In this example we look at 7 films with (11-20) faces. For each of them the table gives the electron affinity, band gap and surface energy, all calculated with PBEsol using Quantum ESPRESSO.

| crystal | crystal structure | film | electron affinity (eV) | band gap (eV) | surface energy (J/m²) |
|---|---|---|---|---|---|
| MgTiO3(11-20) | R-3 | 5.1 Å | 3.61 | 3.236 | 1.26 |
| MgZnSeS(11-20) | P3m1 | 6.0 Å | 3.38 | 2.705 | 0.42 |
| MgZnTe2(11-20) | P3m1 | 11.0 Å | 3.44 | 2.080 | 0.29 |
| AgInTe2(11-20) | R3m | 4.6 Å | 3.88 | 1.573 | 0.21 |
| ZnCd4Te5(11-20) | R3m | 6.8 Å | 3.70 | 1.544 | 0.28 |
| B2PN(11-20) | P3m1 | 7.2 Å | 3.98 | 0.946 | 0.18 |
| Hg2SeS(11-20) | P3m1 | 8.5 Å | 4.73 | 0.825 | 0.16 |

If we sort the table by surface energy, MgTiO3(11-20) comes out on top with 1.26 J/m², and Hg2SeS(11-20) sits at the bottom with 0.16 J/m². There is a clear trend between the band gap and the surface energy. On the whole, the crystals with a larger band gap also show a higher surface energy. The comparison of AgInTe2(11-20) with ZnCd4Te5(11-20) goes against the trend. Although AgInTe2(11-20) has the larger band gap of the two, 1.573 eV rather than 1.544 eV, its surface energy is lower: 0.21 J/m² against 0.28 J/m². If we separate the crystals that contain magnesium from the others, we find a mean surface energy of 0.66 J/m² for these 3 and 0.21 J/m² for the remaining ones.